Results for crystals that contain beryllium: density, shear modulus, effective hole mass and band gap

This section reports density, shear modulus, effective hole mass and band gap of 7 crystals that contain beryllium, computed with PBEsol in VASP.

```json
[
  {"crystal": "ZnBe3Cd2Te3Se3 (P31m)", "density (g/cm³)": 5.396, "shear modulus (GPa)": 26.58, "hole mass (mₑ)": 0.31, "band gap (eV)": 1.29},
  {"crystal": "BeGeAsP (I2_12_12_1)", "density (g/cm³)": 4.229, "shear modulus (GPa)": 58.91, "hole mass (mₑ)": 0.20, "band gap (eV)": 0.59},
  {"crystal": "Be5HgTe6 (Cm)", "density (g/cm³)": 5.867, "shear modulus (GPa)": 33.35, "hole mass (mₑ)": 0.28, "band gap (eV)": 1.56},
  {"crystal": "BeCd3TeSe3 (P3m1)", "density (g/cm³)": 5.531, "shear modulus (GPa)": 18.00, "hole mass (mₑ)": 0.23, "band gap (eV)": 0.79},
  {"crystal": "K2Be2AsP (P-6m2)", "density (g/cm³)": 2.622, "shear modulus (GPa)": 34.22, "hole mass (mₑ)": 0.36, "band gap (eV)": 0.79},
  {"crystal": "BeAl2SiAs4 (I-42m)", "density (g/cm³)": 3.884, "shear modulus (GPa)": 46.43, "hole mass (mₑ)": 0.23, "band gap (eV)": 1.05},
  {"crystal": "BeCd2HgTe4 (Pmm2)", "density (g/cm³)": 6.362, "shear modulus (GPa)": 17.51, "hole mass (mₑ)": 0.15, "band gap (eV)": 0.59}
]
```

BeGeAsP has the highest shear modulus in this set (58.91 GPa). The lowest value is that of BeCd2HgTe4 (17.51 GPa). In general, the shear modulus is lower where the density is higher. The relation is a tendency, not a rule. A counterexample is BeGeAsP against K2Be2AsP: its density is higher (4.229 g/cm³ against 2.622 g/cm³), but its shear modulus of 58.91 GPa is higher than the 34.22 GPa of K2Be2AsP. PBEsol generally gives band gaps below the measured ones.